Results for crystals that contain tin: band gaps

The table below lists the band gaps of 9 crystals that contain tin, calculated with RPBE in SIESTA. Before these calculations, the structures had been relaxed with another method, PBEsol. Keep in mind that the mean atomic mass is given by the formula. It is not an output of the calculations.

| crystal | structure | mean atomic mass (u) | band gap (eV) |
|---|---|---|---|
| CoPt3Sn4 | R3m | 140 | 0.0 |
| Ni3Cu3Sn2 | Pm | 76 | 0.0 |
| AgAuSn | I4/mmm | 141 | 0.0 |
| Co3PtSnS2 | R-3m | 79 | 0.0 |
| TiNi4SnO8 | F-43m | 38 | 0.6 |
| Ca2HfSnO6 | Pmm2 | 47 | 3.4 |
| BaSn2PbO6 | Pmm2 | 68 | 0.9 |
| Sc2ZnSnO6 | P-6m2 | 37 | 0.5 |
| MgZnSiSnO6 | R3 | 33 | 3.0 |

Among the crystals in the table, 5 contain oxygen. Their mean band gap is 1.7 eV, compared with 0.0 eV for all others. In most cases, the crystals whose band gap is larger are those whose mean atomic mass is lower. One exception is Ca2HfSnO6, whose band gap of 3.4 eV is larger than the 0.5 eV of Sc2ZnSnO6, whilst its mean atomic mass, 47 u, is higher than 37 u.

Measured band gaps are usually larger than those calculated with RPBE.